## Crystals that contain manganese: shear modulus, elastic constant C13, elastic constant C33 and elastic constant C12

The shear modulus, elastic constant C13, elastic constant C33 and elastic constant C12 shown for the following 18 crystals that contain manganese were obtained by calculation, with MACE-MPA-0 as the method and MACE as the code.

\begin{tabular}{lrrrr}
\hline
crystal & shear modulus (GPa) & C13 (GPa) & C33 (GPa) & C12 (GPa) \\
\hline
TaNbMn2Ru4 (R-3m) & 108.7 & 157.9 & 401.8 & 166.5 \\
Mn2ZnFeC (P4/mmm) & 88.4 & 98.7 & 360.9 & 67.5 \\
Mn3Ni2Pd2 (R3m) & 74.7 & 81.9 & 310.3 & 83.9 \\
MnFe2 (P-3m1) & 83.4 & 25.5 & 308.3 & 48.6 \\
MnFe2Ni9 (P4/mmm) & 101.4 & 155.6 & 293.1 & 154.2 \\
Ti2MnCN2 (P3m1) & 144.1 & 76.6 & 289.9 & 87.2 \\
MnFeNi3Pt3 (P4mm) & 92.1 & 169.8 & 278.9 & 164.5 \\
Mn2Ni9Pt (P4/mmm) & 95.3 & 150.4 & 272.8 & 154.4 \\
Mn3Co3Ni4 (P4mm) & 87.3 & 112.6 & 264.7 & 2.3 \\
Mn5Co3Pt2 (P4/mmm) & 81.2 & 168.9 & 245.8 & 123.3 \\
V2MnCoAs2 (R3m) & 50.1 & 139.7 & 236.1 & 150.2 \\
Mn2Fe5 (R-3m) & 61.9 & -12.2 & 221.3 & 46.0 \\
Mn2CoNiSb2 (R3m) & 61.7 & 64.2 & 197.1 & 69.2 \\
Hf2MnNi (P4/mmm) & 64.9 & 87.5 & 184.9 & 85.1 \\
Mn6PdIr (P-6m2) & 79.3 & -28.3 & 168.9 & 22.0 \\
MnSbO3 (R3m) & 33.3 & 35.2 & 165.1 & 70.8 \\
Mn2CoCuSb2 (P-4m2) & 43.8 & 59.2 & 120.2 & 53.1 \\
SrMnSn2 (I4/mmm) & 15.1 & 28.0 & 37.6 & 20.8 \\
\hline
\end{tabular}

On the whole, the elastic constant C33 and the shear modulus rise together: a higher elastic constant C33 mostly goes with a higher shear modulus. The trend does not hold for Mn3Ni2Pd2 and Mn2Ni9Pt. Although Mn3Ni2Pd2 has a higher elastic constant C33 (310.3 GPa versus 272.8 GPa), its shear modulus is lower, at 74.7 GPa compared with 95.3 GPa.